Below are 14 crystals with the half-Heusler structure. For each, transverse speed of sound and lattice parameter a were calculated with PBEsol, using GPAW 26.7.0.

| crystal | transverse speed of sound (km/s) | a (Å) |
|---|---|---|
| TiCoP | 4.37 | 5.40 |
| TiCoAs | 3.72 | 5.54 |
| ZrCoP | 3.69 | 5.64 |
| HfNiSi | 3.17 | 5.73 |
| HfNiGe | 2.92 | 5.80 |
| MnIrSb | 2.00 | 6.02 |
| TiOsTe | 2.47 | 6.09 |
| HfNiPb | 2.39 | 6.12 |
| MgZnSn | 2.17 | 6.35 |
| MgAgSn | 1.99 | 6.44 |
| CaAuAs | 1.62 | 6.50 |
| KAlSi | 2.74 | 6.66 |
| CaMgGe | 3.19 | 6.72 |
| LiCdBi | 1.61 | 6.79 |

The lattice parameter a is largest for LiCdBi (6.79 Å) and smallest for TiCoP (5.40 Å). Where the transverse speed of sound is higher, the lattice parameter a is mostly smaller. CaMgGe and MnIrSb break the trend. The transverse speed of sound is higher for CaMgGe (3.19 km/s) than for MnIrSb (2.00 km/s). The lattice parameter a is larger for CaMgGe (6.72 Å) than for MnIrSb (6.02 Å).